Computed volume per atom and density of crystals that contain lanthanum

The table below lists the volume per atom and density of 12 crystals that contain lanthanum, calculated with SCAN in VASP.

```
crystal      structure  volume per atom (Å³)  density (g/cm³)
La2In8Ir        P4/mmm                24.873             8.43
LaAl2      cubic Laves                22.320             4.78
LaMoGe3       P6_3/mmc                19.541             7.69
LaSO              Cmce                19.386             5.34
La2HS2F          P-6m2                18.833             5.32
LaIr3             R-3m                17.895            16.60
LaCo2Ge2        I4/mmm                16.699             8.00
Ba2LaTaO6          R-3                16.077             7.13
La2YAlO6         P-6m2                15.066             5.40
LaYO3             P2/m                14.947             6.13
La2PdO4         I4/mmm                14.748             7.21
LaYAl2O6           R32                10.482             5.98
```

The volume per atom ranges from 10.482 Å³ for LaYAl2O6 to 24.873 Å³ for La2In8Ir. The volume per atom does not follow the density in any obvious pattern here.

Dividing the mean atomic mass (in u) by the volume per atom (in Å³) and multiplying by 1.6605 gives the density in g/cm³. The 3 crystals that contain yttrium have a mean volume per atom of 13.498 Å³, the others one of 18.930 Å³.

One limitation is that calculations of this kind can't tell whether all these crystals can be made. Some of them have only been described on paper.